For 14 crystals of space group Fd-3m, the mean nearest-neighbour distance and density listed here come from calculations with PET-OMAD-S, carried out in UPET. The mean atomic mass shown alongside follows from the formula alone and is not a calculated result.

| crystal | mean atomic mass (u) | mean nearest-neighbour distance (Å) | density (g/cm³) |
|---|---|---|---|
| Ir | 192.2 | 2.6651 | 21.153 |
| TiO2 | 26.6 | 1.8036 | 1.835 |
| Ta2C | 124.6 | 2.1645 | 15.048 |
| AlH3 | 7.5 | 1.7208 | 1.076 |
| SiO2 | 20.0 | 1.6101 | 1.941 |
| CsW2O6 | 66.3 | 2.0774 | 7.151 |
| CsAlO2 | 48.0 | 2.1599 | 4.763 |
| NbVC2 | 42.0 | 2.1220 | 7.041 |
| KSbO3 | 41.8 | 2.1355 | 4.751 |
| Si2C | 22.7 | 2.0314 | 3.436 |
| ScTaC2 | 62.5 | 2.2320 | 9.065 |
| MgAl | 25.6 | 2.9914 | 2.250 |
| Ti2C | 35.9 | 2.0881 | 4.580 |
| GeO2 | 34.9 | 1.7198 | 2.773 |

There is a general trend linking the two properties. Crystals whose mean nearest-neighbour distance is larger mostly have a density that is higher too. Not every crystal follows suit. Although MgAl exceeds CsW2O6 in mean nearest-neighbour distance, with 2.9914 Å against 2.0774 Å, its density of 2.250 g/cm³ is lower than that of CsW2O6, which is 7.151 g/cm³.